Below are 14 crystals that contain oxygen with their mean nearest-neighbour distance and phonon-limited resistivity at 300 K. All values were calculated with r2SCAN using the unnamed plane-wave code.

| crystal | structure | mean nearest-neighbour distance (Å) | resistivity from phonons at 300 K (μΩ cm) |
|---|---|---|---|
| La3YO | Pm-3m | 2.8116 | 37.40 |
| SrAgO2 | P4/mmm | 2.2467 | 14.65 |
| BaNaTa2O6 | P4/mmm | 2.1775 | 14.29 |
| Zr4C3O | Cmmm | 2.3165 | 17.56 |
| Sc3AlO | Pm-3m | 2.3666 | 31.66 |
| Lu4O | Pm-3m | 2.5932 | 71.92 |
| BaTaO3 | cubic perovskite | 2.2154 | 10.05 |
| Sc3GaO | Pm-3m | 2.3479 | 32.14 |
| Hf4C3O | Cmmm | 2.2809 | 15.29 |
| Y6Al2O | Fm-3m | 2.5889 | 63.49 |
| OsO2 | rutile | 1.9454 | 19.01 |
| Sc6Ga2O | Fm-3m | 2.3772 | 79.43 |
| Sc3InO | Pm-3m | 2.4005 | 32.96 |
| Sc2O | I4_1/amd | 2.1916 | 53.35 |

Of all entries, Sc6Ga2O has the highest phonon-limited resistivity at 300 K, at 79.43 μΩ cm, and BaTaO3 the lowest, at 10.05 μΩ cm. Mean nearest-neighbour distance and phonon-limited resistivity at 300 K tend to rise together in this table. An exception: La3YO, with mean nearest-neighbour distance 2.8116 Å, has a phonon-limited resistivity at 300 K of 37.40 μΩ cm, while Sc6Ga2O, with mean nearest-neighbour distance 2.3772 Å, has 79.43 μΩ cm. So La3YO has the larger mean nearest-neighbour distance, but its phonon-limited resistivity at 300 K is lower. Sc3GaO (mean nearest-neighbour distance 2.3479 Å) and Sc6Ga2O (mean nearest-neighbour distance 2.3772 Å) are close in mean nearest-neighbour distance but differ clearly in phonon-limited resistivity at 300 K, 32.14 μΩ cm against 79.43 μΩ cm. Replacing one element by the next one down its group raises the phonon-limited resistivity at 300 K each time: Sc3AlO 31.66 μΩ cm, Sc3GaO 32.14 μΩ cm, Sc3InO 32.96 μΩ cm.